## Results for crystals of space group I4/mmm that contain indium: transverse speed of sound, longitudinal speed of sound, shear modulus and band gap

This table lists the transverse speed of sound, longitudinal speed of sound, shear modulus and band gap of 7 crystals of space group I4/mmm that contain indium, calculated with r2SCAN in the unnamed code.

\begin{tabular}{lrrrr}
\hline
crystal & transverse speed of sound (km/s) & longitudinal speed of sound (km/s) & shear modulus (GPa) & band gap (eV) \\
\hline
Y2AlIn5 & 2.1 & 3.874 & 30 & 0.0 \\
YSc2InAs4 & 2.9 & 5.178 & 48 & 0.0 \\
Lu3InN4 & 3.5 & 5.743 & 133 & 1.1 \\
Y2Al5In & 3.9 & 6.114 & 66 & 0.0 \\
Y3InN4 & 4.2 & 7.065 & 113 & 1.3 \\
YSc2InN4 & 4.7 & 7.886 & 126 & 1.0 \\
Sc3In2N5 & 4.7 & 7.896 & 133 & 0.8 \\
\hline
\end{tabular}

- On the whole, a larger band gap goes along with a higher shear modulus in this table.
- Not every pair fits. The band gap of Y3InN4 is larger than that of Sc3In2N5 (1.3 eV against 0.8 eV), and still the shear modulus of Y3InN4 is lower (113 GPa against 133 GPa).
- On average, the band gap is 1.1 eV for the 4 crystals that contain nitrogen and 0.0 eV for the rest.